Computed values for crystals of the CsCl type: Grüneisen parameter, entropy at 298 K and bulk modulus

This table gives 10 crystals of the CsCl type and their Grüneisen parameter, entropy at 298 K and bulk modulus. All values come from LDA calculations run in VASP 6.6.1.

```
crystal	Grüneisen parameter at 300 K	entropy at 298 K (J/(K·mol of atoms))	bulk modulus (GPa)
BePd	1.94	23.6	206.9
AlNi	1.96	25.3	185.4
MgRh	1.78	29.2	141.2
MgPd	1.92	31.5	117.3
InRh	2.42	36.7	190.6
MgAg	2.05	36.9	82.0
CaPd	1.81	41.2	71.4
CaHg	1.68	46.8	49.7
MgTl	2.08	48.1	44.2
SrHg	1.69	53.2	39.0
```

The bulk modulus of BePd is 206.9 GPa. This is the highest value in the table. The bulk modulus of SrHg is the lowest, at 39.0 GPa. The bulk modulus and the entropy at 298 K tend to move in opposite directions. A higher bulk modulus usually goes with a lower entropy at 298 K. InRh and MgRh are an exception. InRh has the higher bulk modulus (190.6 GPa against 141.2 GPa). Yet its entropy at 298 K is higher, at 36.7 J/(K·mol of atoms) against 29.2 J/(K·mol of atoms). In the series BePd 206.9 GPa, MgPd 117.3 GPa, CaPd 71.4 GPa, one element moves down its group. The bulk modulus falls at each step.